# Table of ionisation energy and minimum direct gap for films with (010) faces

For 8 films with (010) faces, the table gives the ionisation energy and minimum direct gap as calculated in CP2K 2026.2 at the PBE level. Before the calculations, each structure was relaxed using PBEsol.

\begin{tabular}{lrrrr}
\hline
crystal & crystal structure & film & ionisation energy (eV) & minimum direct gap (eV) \\
\hline
GeSnTeSe(010) & Cm & 8.4 Å & 4.487 & 0.8 \\
SiGe(010) & Ama2 & 11.1 Å, H-capped & 4.829 & 1.1 \\
Ca2SnO4(010) & Pbam & 9.7 Å & 5.101 & 2.8 \\
Hg2SeS(010) & Cm & 4.3 Å & 5.481 & 1.5 \\
Y2HfGeO7(010) & Cm & 13.9 Å & 5.644 & 3.8 \\
TaAlO4(010) & Pbcn & 11.3 Å & 7.011 & 3.4 \\
ZrHfO4(010) & P2\_1/m & 6.9 Å & 7.011 & 4.4 \\
HfTiO4(010) & P2\_1/m & 5.8 Å & 7.549 & 4.2 \\
\hline
\end{tabular}

The ionisation energy ranges from 4.487 eV for GeSnTeSe(010) to 7.549 eV for HfTiO4(010). Crystals with a higher ionisation energy mostly have a larger minimum direct gap as well. Hg2SeS(010) and Ca2SnO4(010) run counter to this tendency. The ionisation energy of Hg2SeS(010) (5.481 eV) exceeds that of Ca2SnO4(010) (5.101 eV), whereas the minimum direct gap of Hg2SeS(010) (1.5 eV) is smaller than that of Ca2SnO4(010) (2.8 eV).